I used VASP with RPBE to calculate the maximum atomic spin moment and maximum gap near the Fermi level of the 6 point defects in crystals that contain nitrogen in this table. The geometries come from an earlier relaxation with PBE.

```
crystal  crystal structure                        defect  max. spin moment of an atom (μB)  max. gap near the Fermi level (eV)
Si5GeN8                I-4    Al-doped, cell of 28 atoms                              0.06                                3.09
ScN              rock salt  Sc vacancy, cell of 31 atoms                              0.09                                0.43
Al2GaN3                 Cm    Hg-doped, cell of 36 atoms                              0.15                                2.27
GaN            zinc blende    Si-doped, cell of 32 atoms                              0.15                                0.47
Ge2SiN4                 Cc  Si vacancy, cell of 27 atoms                              0.50                                1.38
Li2PNO6                R32                        25% Pt                              0.93                                0.48
```

Set side by side, the maximum atomic spin moments and maximum gaps near the Fermi level of these crystals show no clear pattern. Li2PNO6 with 25% Pt has the largest maximum atomic spin moment in the table, 0.93 μB, and Al-doped Si5GeN8 has the smallest maximum atomic spin moment, 0.06 μB.